What follows is a table of longitudinal speed of sound, transverse speed of sound and density for 12 crystals that contain silicon, computed with MACE-MPA-0 in MACE 0.3.16. The column for mean atomic mass doesn't depend on the calculations at all, only on the formula.

| crystal | structure | longitudinal speed of sound (km/s) | transverse speed of sound (km/s) | density (g/cm³) | mean atomic mass (u) |
|---|---|---|---|---|---|
| PdIr3SiGe3 | Pm | 4.55 | 2.35 | 12.3 | 116 |
| HfTa2SiC2 | P-3m1 | 4.95 | 2.47 | 12.1 | 99 |
| NiPdSiGe | Pmm2 | 4.65 | 2.24 | 8.0 | 66 |
| Ni3PdSiGe3 | Pm | 5.09 | 2.63 | 7.8 | 66 |
| Co5PdSi5Ge | Pmm2 | 5.70 | 2.89 | 7.1 | 51 |
| V2CoRuSi2 | Pmn2_1 | 6.56 | 3.27 | 6.8 | 53 |
| Cu2HgSiTe3Se | Cm | 3.43 | 1.77 | 6.1 | 102 |
| Mn2SiB | Pmn2_1 | 6.90 | 3.74 | 6.1 | 37 |
| ZrHfNb2Si8 | Imm2 | 6.91 | 4.00 | 6.0 | 57 |
| ZnCdSi4O10 | Amm2 | 7.63 | 3.95 | 4.5 | 28 |
| TiV2Si2C5 | R3m | 8.82 | 4.46 | 3.8 | 27 |
| Zn3SiGe2P6 | C2 | 5.70 | 3.05 | 3.8 | 46 |

Crystals with a higher longitudinal speed of sound mostly have a higher transverse speed of sound as well, though not in every case. NiPdSiGe goes against this: its longitudinal speed of sound is higher than that of PdIr3SiGe3 (4.65 km/s against 4.55 km/s), yet its transverse speed of sound is lower, 2.24 km/s against 2.35 km/s. Mean transverse speed of sound: 2.53 km/s for the 4 crystals that contain palladium, 3.34 km/s for all the others. Of all entries, TiV2Si2C5 shows the highest transverse speed of sound, 4.46 km/s, and Cu2HgSiTe3Se the lowest, 1.77 km/s.

These results say nothing about whether all the crystals can be made, and some of them exist only on paper.